## Table: mean nearest-neighbour distance and density of crystals of the Cu3Au type that contain lanthanum

Below are 7 crystals of the Cu3Au type that contain lanthanum with their mean nearest-neighbour distance and density. All values were calculated with PET-MAD-S 1.6 in UPET.

| crystal | mean nearest-neighbour distance (Å) | density (g/cm³) |
|---|---|---|
| LaPd3 | 2.9684 | 10.28 |
| LaIn3 | 3.3502 | 7.55 |
| LaSn3 | 3.3745 | 7.56 |
| LaPb3 | 3.4992 | 10.42 |
| LaBi3 | 3.5260 | 10.26 |
| La3Mg | 3.5992 | 5.55 |
| Ac3La | 3.9228 | 7.97 |

Comparing mean nearest-neighbour distance with density across these crystals, I find no recognisable pattern. Of all the crystals here, Ac3La has the largest mean nearest-neighbour distance (3.9228 Å) and LaPd3 the smallest (2.9684 Å).